### Table of density of states near the Fermi level and work function for films that contain cobalt

Each row is one of 8 films that contain cobalt. The columns give the density of states near the Fermi level and work function. These were calculated in GPAW 26.7.0 with r2SCAN. All structures had been relaxed with PBE first. That is a different method from the one used here.

| crystal | crystal structure | film | DOS within 0.2 eV of the Fermi level (states/eV per atom) | work function (eV) |
|---|---|---|---|---|
| AlCo(001) | P2_13 | 9.2 Å | 1.0 | 4.5 |
| CoWP(010) | Pnma | 7.5 Å | 0.9 | 4.8 |
| LiCoAs(001) | P4/nmm | 12.3 Å | 0.7 | 2.9 |
| CoSbS(100) | Pmn2_1 | 7.3 Å | 0.6 | 4.9 |
| CoNiAs2(010) | Pnnm | 12.5 Å | 0.6 | 5.1 |
| AlGa2Co3(110) | – | 12 Å, Al at the surface | 0.5 | 4.9 |
| Ga2Co(001) | P4/mmm | 22.8 Å | 0.4 | 4.3 |
| Al5Co2Rh3(100) | C2/m | 18.0 Å | 0.4 | 4.5 |

No clear tendency connects the density of states near the Fermi level with the work function in these crystals. The work function ranges from 2.9 eV for LiCoAs(001) to 5.1 eV for CoNiAs2(010).